## Zinc vacancies in crystals that contain oxygen and their outward shift of the neighbours, maximum shift of a host atom and defect formation energy

We tabulate the outward shift of the neighbours, maximum shift of a host atom and defect formation energy for 6 zinc vacancies in crystals that contain oxygen. Every entry was calculated. The method is MACE-MPA-0+D3(BJ), and the program is MACE.

```
crystal	crystal structure	defect	mean outward shift of neighbours (Å)	max. shift of a host atom (Å)	defect formation energy (eV)
Zn2SiO4	I-42d	Zn vacancy, cell of 27 atoms	0.05	0.097	5.890
LiNbZnO4	P4_122	Zn vacancy, cell of 27 atoms	0.07	0.138	5.121
ZnSnO3	R32	Zn vacancy, cell of 39 atoms	0.10	0.152	4.709
MgZn3O4	P3m1	Zn vacancy (site 1 of 3), cell of 31 atoms	0.13	0.326	4.670
ZnSiO3	Imm2	Zn vacancy, cell of 29 atoms	0.08	0.253	4.104
Mg2ZnO3	Immm	Zn vacancy, cell of 29 atoms	0.10	0.130	3.653
```

The largest maximum shift of a host atom belongs to the Zn vacancy in MgZn3O4, with 0.326 Å. The smallest belongs to the Zn vacancy in Zn2SiO4, with 0.097 Å. The maximum shift of a host atom mostly grows with the outward shift of the neighbours. A few crystals may break this pattern. An exception: the Zn vacancy in Mg2ZnO3 has an outward shift of the neighbours of 0.10 Å, above the 0.08 Å of the Zn vacancy in ZnSiO3. Its maximum shift of a host atom, 0.130 Å, is smaller than the 0.253 Å of the Zn vacancy in ZnSiO3.